Outward shift of the neighbours, defect formation energy and density of states near the Fermi level of point defects in crystals that contain zirconium

The table below lists the outward shift of the neighbours, defect formation energy and density of states near the Fermi level of 6 point defects in crystals that contain zirconium, all calculated with PBEsol in GPAW.

```
crystal     crystal structure                               defect  mean outward shift of neighbours (Å)  defect formation energy (eV)  DOS within 0.4 eV of the Fermi level (states/eV per atom)
ZrTa2C3                 P-3m1         Zr vacancy, cell of 23 atoms                                   0.0                           6.5                                                        0.3
ZrSiO                  P4/nmm          O vacancy, cell of 23 atoms                                   0.0                           5.2                                                        0.2
CaLi2ZrAs4               P4mm         Zr vacancy, cell of 31 atoms                                   0.0                           5.1                                                        0.4
ZrMo2             cubic Laves  Mo-on-Zr antisite, cell of 24 atoms                                   0.0                           1.9                                                        0.7
ZrTaB4                 P6/mmm         Ta vacancy, cell of 23 atoms                                   0.0                           2.9                                                        0.1
SrZrAs2                  R-3m  Zr-on-Sr antisite, cell of 28 atoms                                  -0.2                           0.8                                                        0.3
```

The defect formation energy is highest for the Zr vacancy in ZrTa2C3, at 6.5 eV, and lowest for the Zr-on-Sr antisite in SrZrAs2, at 0.8 eV. If we compare two crystals, the one with the higher defect formation energy will in most cases also have the larger outward shift of the neighbours. Each defect is neutral, and its energy assumes that atoms are exchanged with the pure elements.